Here we collect the minimum optical phonon frequency, maximum zone-centre phonon frequency without LO shift and lattice parameter a of 10 crystals with the spinel structure. The values come from calculations with PBEsol, run in Quantum ESPRESSO.

```
crystal  min. optical phonon at Γ (cm⁻¹)  max. phonon at Γ, no LO shift (cm⁻¹)    a (Å)
Ge2SiN4                            143.6                                856.67   8.0741
Ga2CdO4                            129.1                                696.21   8.6257
MnCr2S4                            126.5                                356.45   9.9655
Li2MoO4                            123.2                                897.20   8.3901
Na2MoO4                            114.2                                896.04   9.0951
MgSc2S4                             86.5                                363.62  10.5747
K2MoO4                              59.7                                892.11   9.8791
Ag2WO4                              45.6                                882.01   9.2732
Rb2MoO4                             30.6                                889.11  10.2438
La2MgS4                             22.9                                294.06  11.5359
```

Crystals with a higher minimum optical phonon frequency mostly have a smaller lattice parameter a. An exception is MnCr2S4. Its minimum optical phonon frequency of 126.5 cm⁻¹ is higher than the 114.2 cm⁻¹ of Na2MoO4. Its lattice parameter a of 9.9655 Å is larger than the 9.0951 Å of Na2MoO4. MgSc2S4 likewise goes against the tendency when set beside Ag2WO4. Its minimum optical phonon frequency of 86.5 cm⁻¹ exceeds the 45.6 cm⁻¹ of Ag2WO4. However, the lattice parameter a of MgSc2S4 is larger: 10.5747 Å, against 9.2732 Å for Ag2WO4. Of all crystals here, Ge2SiN4 has the highest minimum optical phonon frequency, with 143.6 cm⁻¹. At the other end is La2MgS4, with 22.9 cm⁻¹.